Calculated mean nearest-neighbour distance, ionisation energy and band gap for films with (11-20) faces

For each of 15 films with (11-20) faces, the table gives the mean nearest-neighbour distance, ionisation energy and band gap as calculated with PBE in GPAW 26.7.0.

| crystal | crystal structure | film | mean nearest-neighbour distance (Å) | ionisation energy (eV) | band gap (eV) |
|---|---|---|---|---|---|
| Cs2RbKI4(11-20) | – | 11 Å, K at the surface | 3.6071 | 5.28 | 3.429 |
| Ge2PbTe3(11-20) | – | 13 Å, Pb at the surface | 2.9068 | 4.12 | 0.472 |
| NaYS2(11-20) | R-3m | 8.0 Å | 2.6649 | 5.05 | 2.485 |
| Cd2SeS(11-20) | R-3m | 8.0 Å | 2.5867 | 5.18 | 0.256 |
| Ga2InSbAs2(11-20) | P3m1 | 4.3 Å | 2.5171 | 5.06 | 1.310 |
| Sr4N2ClF(11-20) | – | 8 Å, Cl at the surface | 2.4953 | 2.49 | 0.711 |
| AlIn2As2P(11-20) | P3m1 | 4.2 Å | 2.4794 | 5.39 | 1.792 |
| GaAlAs2(11-20) | P3m1 | 10.1 Å | 2.4649 | 5.27 | 1.359 |
| AlInAsP(11-20) | R3m | 6.2 Å | 2.4527 | 5.27 | 0.530 |
| MgZnSe2(11-20) | R3m | 4.1 Å | 2.4277 | 6.12 | 2.727 |
| GeSn2C(11-20) | R3m | 7.9 Å | 2.3000 | 4.21 | 0.184 |
| CuCl(11-20) | wurtzite | 7.7 Å | 2.2772 | 5.10 | 1.411 |
| BeSe(11-20) | wurtzite | 3.7 Å | 2.1466 | 6.47 | 3.760 |
| InN(11-20) | wurtzite | 3.6 Å | 2.0692 | 5.45 | 1.073 |
| CrAuO2(11-20) | R-3m | 4.6 Å | 1.9694 | 4.45 | 0.179 |

The largest band gap in the table belongs to BeSe(11-20) (3.760 eV), the smallest to CrAuO2(11-20) (0.179 eV). Crystals with a higher ionisation energy mostly have a larger band gap as well. An exception to this is InN(11-20). Its ionisation energy (5.45 eV) is higher than that of NaYS2(11-20) (5.05 eV), yet its band gap (1.073 eV) is smaller than the 2.485 eV of NaYS2(11-20). A pair with almost equal ionisation energy is Cs2RbKI4(11-20) and Cd2SeS(11-20), at 5.28 eV and 5.18 eV. Their band gap differs clearly, at 3.429 eV and 0.256 eV.